Crystals that contain oxygen and their band gaps

Listed here are 14 crystals that contain oxygen with their band gaps. The values come from calculations with PBE, run in CP2K 2026.2. All structures were first relaxed with PBEsol. Mean atomic masses in the table come directly from the formulas, not from the calculations.

```
crystal,mean atomic mass (u),band gap (eV)
MgZnAl3GaO8 (R3m),26.3,3.96
CaSc2TiO6 (Imm2),27.4,2.85
NaNbO3 (R-3),32.8,4.14
SiGeSn2O8 (P2/m),38.8,1.49
K2TaNbO6 (Pm),44.8,1.90
Y2TaNbO8 (C222),48.3,2.29
ZrHf2TiO8 (P-42m),52.0,3.44
CsNb2TlO7 (P4/mmm),57.7,0.00
Hf2TaGeO8 (Pmm2),61.5,0.00
W2S3O3 (Cmm2),64.0,0.00
In2CO (P3m1),64.4,0.00
RuPbSeO3 (Amm2),72.5,0.00
ScBi3O6 (P3m1),76.8,1.48
HfRuPb2O6 (I4/m),79.0,0.00
```

Crystals with a higher mean atomic mass tend to have a smaller band gap. ScBi3O6 runs against this tendency: its mean atomic mass of 76.8 u is higher than that of CsNb2TlO7 (57.7 u), yet its band gap, 1.48 eV, is larger than the 0.00 eV of CsNb2TlO7.